# Crystals of space group P3m1 that contain sulfur: band gaps

For 7 crystals of space group P3m1 that contain sulfur, the band gaps were calculated with HSEsol in VASP and are given in the table. The crystal structures were relaxed with rVV10 before these calculations. The mean atomic mass is not a calculated result but follows from the formula. Whether all of these crystals can be made is not shown by calculations of this kind. Some of them exist only on paper.

```
crystal	band gap (eV)	mean atomic mass (u)
HfSeS	1.38	97
W3MoSe2S6	0.84	83
GeBi2Sb2S7	0.92	80
MoSeS	0.00	69
Ga4TeSeS2	0.99	69
ZrSeS	1.26	67
Al4TeSeS2	1.31	47
```

Among the crystals listed, the band gap is largest for HfSeS at 1.38 eV and smallest for MoSeS at 0.00 eV. No clear relation between the mean atomic mass and the band gap is seen in this table.